## Crystals of space group Cmm2: density, maximum zone-centre phonon frequency without LO shift, Debye temperature and longitudinal speed of sound

The following 17 crystals of space group Cmm2 were calculated with PET-OMat-S in UPET 0.3.1, and the table reports their density, maximum zone-centre phonon frequency without LO shift, Debye temperature and longitudinal speed of sound.

```
crystal     density (g/cm³)  max. phonon at Γ, no LO shift (cm⁻¹)  elastic Debye temperature (K)  longitudinal speed of sound (km/s)
TaWMo2Si8             7.785                                   408                         604.65                                 7.2
VFe7B4                7.337                                   623                         664.57                                 7.1
Hf2TiNbO8             7.145                                   724                         530.73                                 6.9
Hf2NbVO8              7.135                                   775                         494.06                                 6.6
VIr2RuO8              8.541                                   701                         517.07                                 6.5
TaIr2RuO8             9.776                                   772                         456.01                                 6.1
Cr5W3                12.448                                   302                         440.06                                 5.7
NbW2Mo3              12.715                                   247                         378.94                                 5.5
NbMo                  9.246                                   235                         323.78                                 5.5
TaNbNiMo3            10.906                                   245                         333.95                                 5.3
Nb3W4Mo              13.664                                   232                         323.91                                 5.0
TaW2Mo               16.202                                   226                         331.80                                 4.9
Ni3Pd5               10.677                                   243                         312.37                                 4.8
Co5Ir3               14.663                                   230                         404.39                                 4.7
Si5GePb2              5.115                                   425                         273.80                                 4.3
Ta5W3                17.386                                   186                         240.77                                 4.1
MnCu3Se2S2            4.575                                   366                         217.95                                 3.3
```

The highest longitudinal speed of sound in the table belongs to TaWMo2Si8 (7.2 km/s), and the lowest to MnCu3Se2S2 (3.3 km/s). Taken as a whole, the entries with a higher longitudinal speed of sound also show a higher Debye temperature in most cases. NbMo and Co5Ir3 run counter to this tendency. NbMo has the higher longitudinal speed of sound of the two, 5.5 km/s against 4.7 km/s, but a lower Debye temperature, 323.78 K against 404.39 K.